**Electron affinity, mean nearest-neighbour distance, minimum direct gap and ionisation energy of single layers**

We calculated electron affinity, mean nearest-neighbour distance, minimum direct gap and ionisation energy for 8 single layers with vdW-DF-cx. VASP was used for all runs. The results are listed below.

```
crystal  electron affinity (eV)  mean nearest-neighbour distance (Å)  minimum direct gap (eV)  ionisation energy (eV)
GeSnS4                     5.64                                 2.47                     1.13                     6.6
GeSnSe4                    5.63                                 2.61                     0.36                     5.8
WS2                        3.85                                 2.41                     1.95                     5.8
ZrNCl                      4.81                                 2.33                     2.13                     6.7
SnSe2                      5.30                                 2.72                     1.10                     6.0
SnO                        3.08                                 2.14                     2.84                     5.5
BN                         1.71                                 1.45                     4.70                     5.9
GeSnO4                     5.72                                 1.98                     3.04                     8.6
```

Where the minimum direct gap is larger, the mean nearest-neighbour distance is mostly smaller. Compare SnSe2 with GeSnSe4. The minimum direct gap is 1.10 eV for SnSe2 and 0.36 eV for GeSnSe4. The mean nearest-neighbour distance is 2.72 Å for SnSe2 and 2.61 Å for GeSnSe4, so SnSe2 has the larger mean nearest-neighbour distance despite its larger minimum direct gap. The mean minimum direct gap is 1.69 eV for crystals that contain tin, of which there are 5. For the rest it is 2.93 eV.